### Elastic constant C11, elastic constant C12, elastic constant C33 and density of crystals that contain antimony

Here we have 9 crystals that contain antimony, and for each one the table lists the elastic constant C11, elastic constant C12, elastic constant C33 and density, all calculated with PET-MAD-S 1.6 in UPET 0.3.1.

| crystal | C11 (GPa) | C12 (GPa) | C33 (GPa) | density (g/cm³) |
|---|---|---|---|---|
| B8Sb3As2P3 (P3m1) | 288.7 | 69.1 | 358.3 | 4.95 |
| B4Sb2AsP (P3m1) | 270.6 | 69.4 | 336.7 | 5.31 |
| GaIn6Sb2As5 (R3m) | 86.3 | 35.1 | 100.4 | 5.55 |
| GaIn2Sb3 (P3m1) | 78.7 | 28.0 | 87.1 | 5.57 |
| LiSbTe2 (R-3m) | 61.7 | 17.5 | 47.2 | 5.63 |
| SrZrSb2 (R-3m) | 93.8 | 23.1 | 79.8 | 5.79 |
| GaInSbN (R3m) | 108.5 | 46.3 | 137.0 | 6.13 |
| Pb2SbBr (P3m1) | 30.4 | 18.9 | 36.4 | 6.62 |
| Pb2SbI (P3m1) | 31.6 | 15.8 | 31.8 | 6.68 |

As a rough rule in this table, a higher density goes along with a lower elastic constant C33, with some exceptions. Not every pair fits. With 6.13 g/cm³, GaInSbN has a higher density than GaIn2Sb3 (5.57 g/cm³), and still its elastic constant C33 of 137.0 GPa is higher than that of GaIn2Sb3, 87.1 GPa. If we look down the density column, Pb2SbI has the highest density, 6.68 g/cm³, while B8Sb3As2P3 has the lowest density, 4.95 g/cm³. Some of these crystals exist only on paper, and calculations of this kind cannot tell whether all of them can be made.